**How crystals of space group I4/mmm compare: densities of states near the Fermi level**

Here are 9 crystals of space group I4/mmm with their densities of states near the Fermi level. None of these numbers were measured. They come from PBE calculations run in Elk 10.4.9. These calculations start from structures that were already relaxed with PBEsol. No calculation went into the mean atomic mass. The formula determines it.

| crystal | DOS within 0.2 eV of the Fermi level (states/eV per atom) | mean atomic mass (u) |
|---|---|---|
| InCd2SbO2 | 0.138 | 82 |
| Zr2HfC3 | 0.140 | 66 |
| TaSi2 | 0.275 | 79 |
| NbSi2 | 0.310 | 50 |
| Al2Ga | 0.405 | 41 |
| LaRu2Si2 | 0.435 | 79 |
| YNi2B2C | 0.481 | 40 |
| Zr2NbO6 | 0.518 | 41 |
| BaRh2As2 | 0.645 | 99 |

Does the mean atomic mass follow the density of states near the Fermi level here? Not in any clear way. BaRh2As2 has the highest density of states near the Fermi level in the table, at 0.645 states/eV per atom. InCd2SbO2 has the lowest, at 0.138 states/eV per atom.